The table below gives the basal-plane product of resistivity and mean free path and linear thermal expansion coefficient at 300 K for 14 crystals of space group P4/mmm. All values were obtained from PBEsol calculations carried out in Quantum ESPRESSO.

| crystal | basal-plane product of resistivity and mean free path (×10⁻¹⁶ Ω m²) | linear thermal expansion at 300 K (×10⁻⁶/K) |
|---|---|---|
| TiTaC2 | 9.27 | 5.23 |
| TaNbC2 | 7.19 | 5.24 |
| TiNbC2 | 9.62 | 5.47 |
| Zr2CN | 11.71 | 5.84 |
| TiVC2 | 10.15 | 6.42 |
| PtIr | 4.15 | 7.14 |
| NbRh | 5.69 | 8.06 |
| CoNiSi4 | 14.01 | 8.26 |
| TiAl | 8.07 | 9.18 |
| PdRu | 4.53 | 9.92 |
| CuIr | 4.05 | 10.02 |
| AuPt | 6.84 | 10.45 |
| Al2NiRh | 11.59 | 10.50 |
| TiGa | 8.41 | 11.02 |

Across the crystals listed, the linear thermal expansion coefficient at 300 K gives no reliable indication of the basal-plane product of resistivity and mean free path. Values of the basal-plane product of resistivity and mean free path span the interval between 4.05 ×10⁻¹⁶ Ω m², found for CuIr, and 14.01 ×10⁻¹⁶ Ω m², found for CoNiSi4.